## Calculated effective hole mass, minimum direct gap, volume per atom and effective electron mass of crystals of space group C2

The table below lists the effective hole mass, minimum direct gap, volume per atom and effective electron mass of 9 crystals of space group C2, all calculated with PBE in GPAW 26.7.0.

\begin{tabular}{lrrrr}
\hline
crystal & hole mass (mₑ) & minimum direct gap (eV) & volume per atom (Å³) & electron mass (mₑ) \\
\hline
Al2Ga3InAs6 & 0.094 & 0.53 & 24.656 & 0.037 \\
In2CdTe2Se2 & 0.193 & 0.72 & 33.584 & 0.105 \\
Si9Ge5 & 0.164 & 0.94 & 21.621 & 0.281 \\
Al2Cu2Se3S & 0.431 & 1.02 & 21.419 & 0.137 \\
Al2Ag2TeSe3 & 0.312 & 1.03 & 26.743 & 0.119 \\
CdSi2SnO7 & 1.864 & 2.80 & 12.380 & 0.353 \\
Ge2CO6 & 3.686 & 3.45 & 11.660 & 0.542 \\
SiGe3O8 & 2.857 & 3.62 & 15.473 & 0.583 \\
B3BiO6 & 1.699 & 4.27 & 12.320 & 0.946 \\
\hline
\end{tabular}

The largest volume per atom in the table belongs to In2CdTe2Se2, at 33.584 Å³, and the smallest to Ge2CO6, at 11.660 Å³. As a general tendency, where the volume per atom is larger, the effective electron mass is smaller. This does not hold for every pair. Although the volume per atom of In2CdTe2Se2 (33.584 Å³) is larger than that of Al2Ga3InAs6 (24.656 Å³), the effective electron mass of In2CdTe2Se2 is larger: 0.105 mₑ against 0.037 mₑ. The volume per atom hardly distinguishes CdSi2SnO7 (12.380 Å³) from B3BiO6 (12.320 Å³), yet their effective electron masses differ markedly, at 0.353 mₑ and 0.946 mₑ. Averaged over the 4 crystals that contain oxygen, the volume per atom comes to 12.958 Å³, compared with 25.605 Å³ for the rest.